**Crystals of three elements and their density and density of states near the Fermi level**

The table below lists density and density of states near the Fermi level for 7 crystals of three elements. All values were calculated with rev-vdW-DF2 in VASP.

| crystal | structure | density (g/cm³) | DOS within 0.2 eV of the Fermi level (states/eV per atom) |
|---|---|---|---|
| SiSnC2 | R3m | 5.156 | 0.10 |
| ZnGeSb2 | P-4m2 | 6.351 | 0.44 |
| HfTa3Si4 | Pm | 11.045 | 0.51 |
| SiGe3C2 | P3m1 | 4.831 | 0.30 |
| ZrW2S6 | P-3m1 | 6.338 | 0.33 |
| Cr2SbTe2 | P6_3/mmc | 6.739 | 0.37 |
| ZrSnTe4 | P3m1 | 6.298 | 0.42 |

Crystals with a higher density of states near the Fermi level mostly have a higher density as well. It is a tendency, not a strict rule. ZnGeSb2 is one case that doesn't fit. Its density of states near the Fermi level of 0.44 states/eV per atom is higher than the 0.37 states/eV per atom of Cr2SbTe2. Its density of 6.351 g/cm³ is lower than the 6.739 g/cm³ of Cr2SbTe2. The highest density belongs to HfTa3Si4, with 11.045 g/cm³. The lowest belongs to SiGe3C2, with 4.831 g/cm³.